## Ionisation energy and minimum direct gap for a set of films that contain arsenic

This table contains the ionisation energy and minimum direct gap of 7 films that contain arsenic. All values were obtained from calculations with LAK in VASP 6.6.1. Structural relaxation had been carried out beforehand with r2SCAN, and the resulting structures were used without further change.

```
crystal,crystal structure,film,ionisation energy (eV),minimum direct gap (eV)
GaAs(110),zinc blende,12.1 Å,5.23,1.67
In3SbAsP(100),Imm2,8.7 Å,4.91,1.04
RbAsF6(11-20),R-3,3.8 Å,9.76,6.96
BeSiAs2(110),I-42d,11.3 Å,5.50,1.45
BAs(110),zinc blende,8.4 Å,5.49,1.69
InAs(110),zinc blende,6.4 Å,5.18,1.22
AlAs(10-10),wurtzite,3.5 Å,5.87,2.98
```

Among these crystals, the ionisation energy is highest for RbAsF6(11-20) (9.76 eV) and lowest for In3SbAsP(100) (4.91 eV). Crystals with a larger minimum direct gap tend to have a higher ionisation energy as well, although the relation is not strict. Compared with BeSiAs2(110), GaAs(110) has the larger minimum direct gap (1.67 eV against 1.45 eV) and nevertheless the lower ionisation energy (5.23 eV against 5.50 eV), contrary to the tendency.